For 7 crystals of space group P3m1, the transverse speed of sound, mean nearest-neighbour distance and product of resistivity and mean free path were calculated with r2SCAN. The calculations were run in the unnamed code, and the results are collected in the table.

| crystal | transverse speed of sound (km/s) | mean nearest-neighbour distance (Å) | resistivity × mean free path (×10⁻¹⁶ Ω m²) |
|---|---|---|---|
| TiTaMo | 2.5 | 2.73 | 8.65 |
| CuAgRu | 2.3 | 2.63 | 7.27 |
| Cu2AgRh | 2.3 | 2.58 | 7.82 |
| TiNbSi | 2.5 | 2.52 | 11.70 |
| NiCuRu | 3.1 | 2.51 | 6.20 |
| AlNiRh | 3.3 | 2.47 | 9.03 |
| HfWC | 3.0 | 2.18 | 57.10 |

When the crystals are compared by transverse speed of sound, those with the higher values are mostly found to have a smaller mean nearest-neighbour distance. This does not hold for every pair. TiTaMo has a higher transverse speed of sound than Cu2AgRh (2.5 km/s against 2.3 km/s), but a larger mean nearest-neighbour distance (2.73 Å against 2.58 Å).